Change in volume per atom, density of states near the Fermi level and distance to the site's neighbours in point defects in crystals that contain aluminium

The table below lists the change in volume per atom, density of states near the Fermi level and distance to the site's neighbours of 7 point defects in crystals that contain aluminium, all calculated with r2SCAN in VASP.

```
crystal	crystal structure	defect	change in volume (%)	DOS within 0.4 eV of the Fermi level (states/eV per atom)	mean distance to neighbours (Å)
Ti5Al2C3	R-3m	25% Pb	2.5	0.327	3.062
Al8Cu3Ir	C222	12.5% Zn	-0.1	0.345	2.932
ScAl	CsCl type	Ta-doped, cell of 32 atoms	-1.1	0.516	2.857
Al2Pt	antifluorite	Pd-doped, cell of 24 atoms	0.0	0.373	2.565
AlGaPN	Pmm2	25% O	-4.6	0.111	2.230
Cr2AlC	P6_3/mmc	6.25% V	0.5	0.767	1.980
AlBPN	Pmm2	25% C	1.5	0.122	1.672
```

In this table, the density of states near the Fermi level and the change in volume per atom show no clear relation to each other. Of all the entries, AlGaPN with 25% O shows the smallest change in volume per atom and Ti5Al2C3 with 25% Pb the largest, with values of −4.6 % and 2.5 % respectively.